VASP 6.6.1 calculations at the r2SCAN level provide the mean nearest-neighbour distance, density of states near the Fermi level and density listed here for 14 crystals that contain sulfur.

```
crystal,structure,mean nearest-neighbour distance (Å),DOS within 0.2 eV of the Fermi level (states/eV per atom),density (g/cm³)
Cd2Ge2Te2SeS,Pmm2,2.6658,0.01,5.8
SnTeS,R3m,2.8142,0.64,5.5
VS,Pnma,2.3234,0.87,5.1
CuAgHgPbS4,I-4,2.3871,0.16,6.2
In3Te2S,P-3m1,2.9657,0.41,6.3
Zr5Se3S,Cm,2.7153,0.62,6.1
Y2AsTe2S,P-3m1,2.8872,0.80,5.8
LiCu4S4,P-3m1,2.2597,0.24,4.5
InS,Pnma,2.5738,0.19,5.2
BaPbSO6,F-43m,1.8778,1.30,5.7
Ga4Te3S3,Immm,2.6289,0.39,5.6
ZrHf5S2,C2,2.4421,0.62,10.5
Nb2S5,C2/m,2.2873,0.04,2.7
ZnPbTeS,P4/mmm,2.8688,0.28,7.0
```

With 1.30 states/eV per atom, BaPbSO6 has the highest density of states near the Fermi level listed, while Cd2Ge2Te2SeS has the lowest at 0.01 states/eV per atom. There is no clear link between density and density of states near the Fermi level among these crystals. A similar density does not imply a similar density of states near the Fermi level: BaPbSO6 and Ga4Te3S3 have 5.7 g/cm³ and 5.6 g/cm³, but 1.30 states/eV per atom and 0.39 states/eV per atom.